# Crystals of space group Pm-3m compared by mean nearest-neighbour distance and Debye temperature

Take 12 crystals of space group Pm-3m. Their mean nearest-neighbour distance and Debye temperature, as listed below, were obtained from PET-OMat-S calculations in UPET.

| crystal | mean nearest-neighbour distance (Å) | elastic Debye temperature (K) |
|---|---|---|
| CdSn3Te4 | 3.169 | 189.7 |
| Hg3PbTe4 | 3.137 | 134.9 |
| La4SeS3 | 2.969 | 256.1 |
| Cd3PbSe4 | 2.938 | 219.7 |
| Sc4AsP3 | 2.682 | 482.3 |
| Ca3GeN | 2.611 | 406.2 |
| Al8Fe4CoNi3 | 2.469 | 617.9 |
| Ho3YN4 | 2.441 | 495.5 |
| Co3RuSi8 | 2.351 | 500.1 |
| HfTa3C4 | 2.257 | 533.5 |
| V4CN3 | 2.068 | 815.4 |
| YB6 | 1.827 | 660.4 |

- CdSn3Te4 has the largest mean nearest-neighbour distance here, 3.169 Å. YB6 has the smallest, 1.827 Å.
- The mean nearest-neighbour distance and the Debye temperature tend to go opposite ways. A larger mean nearest-neighbour distance usually comes with a lower Debye temperature. There can be exceptions.
- Not every pair follows this. For Al8Fe4CoNi3, the mean nearest-neighbour distance is 2.469 Å, above the 2.351 Å of Co3RuSi8. But the Debye temperature of Al8Fe4CoNi3 is 617.9 K, which is higher than the 500.1 K of Co3RuSi8.